Calculated maximum gap near the Fermi level, distance to the site's neighbours and change in volume per atom of point defects in crystals that contain silicon

The maximum gap near the Fermi level, distance to the site's neighbours and change in volume per atom listed here for 7 point defects in crystals that contain silicon are calculated values. We obtained them with AM05 in VASP 6.6.1.

```
crystal,crystal structure,defect,max. gap near the Fermi level (eV),mean distance to neighbours (Å),change in volume (%)
SiGe2,P3m1,"Sb-doped, cell of 24 atoms",0.29,2.6161,2.80
Si7Ge5,R3,"Sb-doped, cell of 24 atoms",0.27,2.6021,2.09
Si,diamond,"Ga-doped, cell of 32 atoms",0.42,2.3828,0.34
TiSiO4,Cmmm,25% F,2.15,2.0703,5.20
Si2GeN4,R3m,"O-doped, cell of 28 atoms",1.78,1.9544,1.46
SiSn6O8,F-43m,16.7% Ge,1.57,1.8810,-2.15
Si3N4,I-43d,"C-doped, cell of 28 atoms",2.50,1.8220,1.20
```

As a rule, the maximum gap near the Fermi level is smaller where the distance to the site's neighbours is larger. This is a tendency, not a strict law. Compare TiSiO4 with 25% F with SiSn6O8 with 16.7% Ge. Although TiSiO4 with 25% F has the larger distance to the site's neighbours (2.0703 Å, against 1.8810 Å), its maximum gap near the Fermi level of 2.15 eV is larger than the 1.57 eV of SiSn6O8 with 16.7% Ge.